## Calculated values of minimum direct gap, ionisation energy and electron affinity for a set of films that contain antimony

Each row below is one of 8 films that contain antimony, with its minimum direct gap, ionisation energy and electron affinity as calculated by CP2K 2026.2 using PBE. We started from structures that had been relaxed with r2SCAN.

```
crystal,crystal structure,film,minimum direct gap (eV),ionisation energy (eV),electron affinity (eV)
AlGa2Sb3(11-20),P3m1,8.8 Å,1.11,4.668,3.95
GaIn2Sb2As(11-20),P3m1,8.8 Å,0.80,4.634,3.87
GaInSb2(100),Pmn2_1,8.9 Å,0.88,4.547,3.89
AlGa2InSb4(11-20),R3m,4.4 Å,1.37,4.861,3.70
Al3Ga3Sb2As4(010),Cm,12.5 Å,0.84,4.681,4.07
Al3SbAs2(11-20),P3m1,6.2 Å,0.24,5.041,4.84
AlGaIn3Sb5(11-20),R3m,6.8 Å,0.48,4.642,4.42
AlIn2SbAs2(11-20),P3m1,8.6 Å,1.05,4.848,3.86
```

The minimum direct gap mostly runs against the electron affinity: when the electron affinity is larger, the minimum direct gap is usually smaller. The trend does not hold for AlGa2Sb3(11-20) and GaIn2Sb2As(11-20). AlGa2Sb3(11-20) has a larger electron affinity than GaIn2Sb2As(11-20) (3.95 eV and 3.87 eV). Its minimum direct gap of 1.11 eV is still larger than the 0.80 eV of GaIn2Sb2As(11-20).